## Substitution energy, distance to the site's neighbours and change in volume per atom of carbon-doped crystals that contain phosphorus

Here we have 10 carbon-doped crystals that contain phosphorus, and for each one the substitution energy, distance to the site's neighbours and change in volume per atom were calculated with SevenNet-0, using SevenNet.

```
crystal,crystal structure,defect,substitution energy (eV),mean distance to neighbours (Å),change in volume (%)
La2PN,R-3m,"C-doped, +1% biaxial strain in the (0001) plane, cell of 28 atoms",2.936,2.736,0.503
InP,rock salt,"C-doped, cell of 32 atoms",3.628,2.557,-1.008
In3As2P,P3m1,"C-doped, cell of 24 atoms",3.497,2.256,-2.762
Mn6Ni16P7,Fm-3m,"C-doped, cell of 29 atoms",3.104,2.123,-2.661
Ga2AsP,C2,"C-doped, cell of 36 atoms",2.953,2.079,-2.625
Al4SbAsP2,P-42m,"C-doped, cell of 32 atoms",1.992,2.009,-2.942
AlGa2PN2,P3m1,"C-doped, cell of 36 atoms",1.268,1.974,0.086
Al4PN3,Pm,"C-doped, cell of 32 atoms",2.191,1.920,0.462
ZrP2S6,P4_2/m,"C-doped, cell of 36 atoms",1.876,1.843,-2.834
TiPN3,Amm2,"C-doped, cell of 30 atoms",2.692,1.699,0.944
```

The distance to the site's neighbours and the substitution energy go the same way on the whole, in that the larger the one, the higher the other, as a rule rather than without fail. The tendency does not hold for every pair. C-doped AlGa2PN2 has the larger distance to the site's neighbours (1.974 Å against 1.699 Å for C-doped TiPN3), yet its substitution energy of 1.268 eV is lower than that of C-doped TiPN3, at 2.692 eV. We see the same kind of exception again with C-doped La2PN and C-doped In3As2P. Here C-doped La2PN has the larger distance to the site's neighbours, 2.736 Å against 2.256 Å for C-doped In3As2P, so you might expect its substitution energy to follow, but the substitution energy of C-doped La2PN is lower, at 2.936 eV compared with 3.497 eV. C-doped La2PN comes out with the largest distance to the site's neighbours in the table, 2.736 Å, while C-doped TiPN3 has the smallest, 1.699 Å.

These are neutral defects, and each energy is for atoms exchanged with the pure elements.